## Crystals of two elements: degree of spin polarisation near the Fermi level, net spin moment per atom, elastic constant C13 and Young's modulus

Values of degree of spin polarisation near the Fermi level, net spin moment per atom, elastic constant C13 and Young's modulus were computed with PBEsol in the unnamed code for 8 crystals of two elements. They are listed below.

| crystal | structure | degree of spin polarisation (%) | net moment per atom (μB) | C13 (GPa) | Young's modulus (GPa) |
|---|---|---|---|---|---|
| SmY | NiAs type | 65 | 3.3 | 9.7 | 45.4 |
| Co7Ni2 | P-31m | 70 | 1.4 | 126.2 | 307.4 |
| Mn3Si | P6_3/mmc | 44 | 1.0 | 116.5 | 172.1 |
| Fe2N3 | P-3m1 | 39 | 0.9 | 134.0 | 347.6 |
| FeBi2 | I4/mcm | 60 | 0.8 | 61.4 | 71.3 |
| ZnCo | P6/mmm | 38 | 0.6 | 58.0 | 140.1 |
| Co3Ge2 | P-6m2 | 31 | 0.4 | 103.2 | 196.8 |
| Al2Co | CdI2 type | 3 | 0.1 | 57.5 | 161.5 |

The elastic constant C13 ranges from 9.7 GPa for SmY to 134.0 GPa for Fe2N3. For most crystals in the table, a higher elastic constant C13 corresponds to a higher Young's modulus. The trend is broken by FeBi2 and Al2Co. With 61.4 GPa, FeBi2 has a higher elastic constant C13 than Al2Co with 57.5 GPa, but the Young's modulus of FeBi2 (71.3 GPa) is lower than that of Al2Co (161.5 GPa).